### Results for crystals of space group P4/mbm that contain oxygen: band gaps

We ran HSE06@PBE calculations in GPAW for 10 crystals of space group P4/mbm that contain oxygen, and the table shows the resulting band gaps. Before these calculations, the crystal structures had been relaxed with PBE. Keep in mind that the mean atomic mass comes from the chemical formula, not from the calculations.

| crystal | band gap (eV) | mean atomic mass (u) |
|---|---|---|
| TaAgO3 | 3.6 | 67.4 |
| HfPbO3 | 3.4 | 86.7 |
| SrSnO3 | 2.8 | 50.9 |
| LiNbO3 | 3.6 | 29.6 |
| Sr2HfSnO6 | 4.3 | 56.8 |
| MgHfO3 | 3.6 | 50.2 |
| NaTaO3 | 4.1 | 50.4 |
| SrHfO3 | 5.5 | 62.8 |
| NaNbO3 | 3.5 | 32.8 |
| Sr2ZrHfO6 | 5.6 | 54.1 |

Among the crystals in the table, Sr2ZrHfO6 has the largest band gap at 5.6 eV, and SrSnO3 has the smallest at 2.8 eV. We see no clear connection between mean atomic mass and band gap across these crystals. Although SrSnO3 and NaTaO3 match closely in mean atomic mass, at 50.9 u and 50.4 u, they differ clearly in band gap, at 2.8 eV and 4.1 eV. Of the crystals in the table, 5 contain hafnium. Their mean band gap is 4.5 eV, while the rest average 3.5 eV.